### Maximum gap near the Fermi level and defect formation energy of point defects in crystals that contain zinc

Values of maximum gap near the Fermi level and defect formation energy for 12 point defects in crystals that contain zinc. They were calculated in the unnamed code with r2SCAN.

| crystal | crystal structure | defect | max. gap near the Fermi level (eV) | defect formation energy (eV) |
|---|---|---|---|---|
| Zn3CdO4 | P3m1 | Zn-on-Cd antisite, cell of 32 atoms | 0.747 | -1.12 |
| Zn2SeS | P-4m2 | S-on-Se antisite, cell of 32 atoms | 2.184 | -0.31 |
| Zn5Cd5Te8S2 | Cm | Zn interstitial, cell of 41 atoms | 1.169 | 1.27 |
| Zn2CdHg3Se3S3 | P31m | S vacancy (next to 1 Cd and 3 Hg), cell of 35 atoms | 1.057 | 1.76 |
| Zn3Hg3Te2Se3S | P31m | Hg interstitial, cell of 37 atoms | 0.285 | 1.80 |
| ZnSe | R3m | Zn vacancy (site 2 of 4), cell of 31 atoms | 1.867 | 1.96 |
| ZnS | R3m | S vacancy (site 5 of 5), cell of 29 atoms | 2.452 | 2.11 |
| ZnCd3S4 | P-42m | Zn interstitial, −0.5% biaxial strain in the (001) plane, cell of 33 atoms | 1.176 | 2.50 |
| ZnSiO3 | R-3 | Si-on-Zn antisite, cell of 40 atoms | 3.101 | 3.18 |
| Zn5Se2S3 | R3m | S vacancy (site 3 of 3), cell of 29 atoms | 1.726 | 4.11 |
| MgZn4O5 | R3m | O vacancy (site 1 of 5), cell of 29 atoms | 1.255 | 4.71 |
| Zn3AlInO6 | R3m | O vacancy (site 3 of 6), cell of 32 atoms | 1.038 | 4.81 |

Maximum gap near the Fermi level ranges from 0.285 eV for the Hg interstitial in Zn3Hg3Te2Se3S to 3.101 eV for the Si-on-Zn antisite in ZnSiO3. No clear trend connects defect formation energy with maximum gap near the Fermi level for these crystals. Crystals that contain cadmium number 4. On average their maximum gap near the Fermi level is 1.037 eV. For the remaining crystals it is 1.738 eV. Neutral defects only. Atoms added or removed come from or go to the pure elements.